Summary of density and mean nearest-neighbour distance for crystals that contain oxygen

Calculated values of density and mean nearest-neighbour distance are given below for 10 crystals that contain oxygen. All calculations used SevenNet-0 and were run in SevenNet.

```
crystal	structure	density (g/cm³)	mean nearest-neighbour distance (Å)
Au5HgSbO6	P-31c	11.7	2.140
Hf3TiO8	I-42m	8.9	1.986
Sr3Hf2SnO9	P4/mmm	6.9	2.233
Sr2PbO4	I4/mmm	6.3	2.214
MgSnO2	R-3m	5.9	2.235
Ba2SrTi3O9	P4mm	5.5	2.082
MnCuO2	P-1	5.1	1.874
TaVO5	I4mm	4.2	1.830
K2CO3	C2/c	2.3	1.795
ZrSi3O8	R3m	2.1	1.648
```

Au5HgSbO6 shows the highest density in the table, at 11.7 g/cm³, whilst ZrSi3O8 shows the lowest, at 2.1 g/cm³. Crystals whose mean nearest-neighbour distance is larger mostly show a higher density as well. MgSnO2 and Au5HgSbO6 are an exception: the mean nearest-neighbour distance of MgSnO2 is larger (2.235 Å against 2.140 Å), but its density of 5.9 g/cm³ is lower than that of Au5HgSbO6 (11.7 g/cm³). Sr2PbO4 and Hf3TiO8 are a further exception: Sr2PbO4 has the larger mean nearest-neighbour distance (2.214 Å against 1.986 Å), yet its density, at 6.3 g/cm³, is lower than that of Hf3TiO8 at 8.9 g/cm³.